# Minimum direct gap, ionisation energy and electron affinity for a set of films with (001) faces

The table below lists the calculated minimum direct gap, ionisation energy and electron affinity of 6 films with (001) faces. All values were obtained with WC in PySCF. Before these calculations, all structures were relaxed with PBEsol.

```
crystal           crystal structure                     film  minimum direct gap (eV)  ionisation energy (eV)  electron affinity (eV)
Rh4SbAs3Te4(001)                  –  12 Å, Sb at the surface                    0.285                     4.9                   4.653
SnTe(001)                 rock salt                   12.6 Å                    0.358                     4.1                   3.703
PbTe(001)                 rock salt                   19.3 Å                    0.810                     4.6                   3.763
BaSe(001)                 rock salt                    9.9 Å                    1.909                     4.3                   2.378
CsKH2(001)                        –  11 Å, Cs at the surface                    2.152                     1.9                   0.397
KH(001)                           –   11 Å, K at the surface                    3.309                     4.0                   0.697
```

Of all entries, Rh4SbAs3Te4(001) shows the smallest minimum direct gap, 0.285 eV, and KH(001) the largest, 3.309 eV. There is a general tendency for the minimum direct gap to be smaller in crystals whose electron affinity is larger. Against this trend, PbTe(001) has a larger electron affinity than SnTe(001) (3.763 eV versus 3.703 eV), and still the minimum direct gap of PbTe(001) is larger: 0.810 eV against 0.358 eV. Averaged over the 3 crystals that contain tellurium, the minimum direct gap is 0.484 eV. For the remaining crystals the average is 2.457 eV.